**Calculated volume per atom, band gap and density of crystals of space group Fm-3m that contain tin**

Calculated values of volume per atom, band gap and density are reported here for 8 crystals of space group Fm-3m that contain tin. They were obtained with GPAW 26.7.0 at the PW91 level. Calculations with PW91 generally overestimate volumes slightly, which leads to densities somewhat below the measured ones.

| crystal | volume per atom (Å³) | band gap (eV) | density (g/cm³) |
|---|---|---|---|
| Fe3Sn | 13.6 | 0.0 | 8.73 |
| Cu3Sn | 14.7 | 0.0 | 8.72 |
| BaCaSn2O6 | 13.9 | 1.0 | 6.10 |
| Sr2TiSnO6 | 13.0 | 3.1 | 5.61 |
| Si3Sn | 18.4 | 0.0 | 4.58 |
| Cs2SnI6 | 48.1 | 0.2 | 4.39 |
| Cs2SnBr6 | 39.3 | 1.4 | 4.05 |
| Cs2SnCl6 | 34.1 | 2.7 | 3.24 |

- On the whole, the density tends to be lower where the volume per atom is larger.
- Cu3Sn and Sr2TiSnO6 provide a counterexample. The volume per atom of Cu3Sn is larger (14.7 Å³ against 13.0 Å³), but the density of Cu3Sn is higher (8.72 g/cm³ against 5.61 g/cm³).
- Because density equals the mean atomic mass divided by the volume per atom, the heavier atoms of Cu3Sn (77.3 u, compared with 43.8 u for Sr2TiSnO6) make it the denser of the two, even though its volume per atom is larger.
- The values of density span the interval between 3.24 g/cm³, for Cs2SnCl6, and 8.73 g/cm³, for Fe3Sn.
- A mean density of 3.89 g/cm³ is found for the 3 crystals that contain caesium, and a mean of 6.75 g/cm³ for all others.